The table below lists the density of states near the Fermi level, distance to the site's neighbours and change in volume per atom of 9 point defects in crystals that contain thorium, all calculated with PBEsol in the unnamed plane-wave code.

```
crystal   crystal structure                                              defect  DOS within 0.4 eV of the Fermi level (states/eV per atom)  mean distance to neighbours (Å)  change in volume (%)
Th2Zn                I4/mcm                                            12.5% Cd                                                        1.1                           2.7778                  1.43
ThNi                   Pnma                          Cu-doped, cell of 32 atoms                                                        1.0                           2.8887                  0.44
ThCr4Al8             I4/mmm                                              25% Co                                                        0.7                           2.5896                 −0.39
ThNi2Ge2             I4/mmm  5.56% Sb, +0.75% biaxial strain in the (001) plane                                                        0.6                           2.5691                  0.75
ThRh2Si2             I4/mmm                          Bi-doped, cell of 25 atoms                                                        0.6                           2.6717                  3.50
ThCr2B6                Immm                                             8.33% F                                                        0.5                           2.0681                  3.82
ThIrSi3                I4mm      3.7% Ga, −2% biaxial strain in the (001) plane                                                        0.4                           2.5556                  0.28
ThB2C                  R-3m                           N-doped, cell of 24 atoms                                                        0.3                           1.4441                 −1.25
ThBaTe4                C2/m                           S-doped, cell of 36 atoms                                                        0.2                           2.5187                 −1.04
```

There is a rough trend that the density of states near the Fermi level is higher where the distance to the site's neighbours is larger. Cu-doped ThNi and Th2Zn with 12.5% Cd do not follow this. The distance to the site's neighbours of Cu-doped ThNi is larger (2.8887 Å versus 2.7778 Å), but its density of states near the Fermi level of 1.0 states/eV per atom is lower than the 1.1 states/eV per atom of Th2Zn with 12.5% Cd. The distance to the site's neighbours ranges from 1.4441 Å for N-doped ThB2C up to 2.8887 Å for Cu-doped ThNi.